Computed volume per atom and density of crystals that contain molybdenum

For 7 crystals that contain molybdenum, I calculated the volume per atom and density with PBE+D3(BJ), using GPAW. The values are collected below. Some of the crystals considered exist only on paper, and calculations of this type do not indicate which of them can be made.

| crystal | volume per atom (Å³) | density (g/cm³) |
|---|---|---|
| W3MoSe5S3 (P3m1) | 18.86 | 8.4 |
| MoTe2 (P2_1/m) | 24.03 | 8.1 |
| ReW2MoS8 (P3m1) | 17.20 | 7.3 |
| Mo4Te3SeS4 (P3m1) | 19.86 | 6.8 |
| MoSnSe3S (P3m1) | 21.38 | 6.3 |
| Mo2TeS3 (P-3m1) | 18.82 | 6.1 |
| TiMoSe2S2 (P-6m2) | 18.98 | 5.3 |

The volume per atom and the density vary largely independently of each other in these data. The density of a crystal is its mean atomic mass over its volume per atom. If these are expressed in u and Å³, the quotient times 1.6605 yields g/cm³. The largest volume per atom in the table belongs to MoTe2 (24.03 Å³), and the smallest to ReW2MoS8 (17.20 Å³).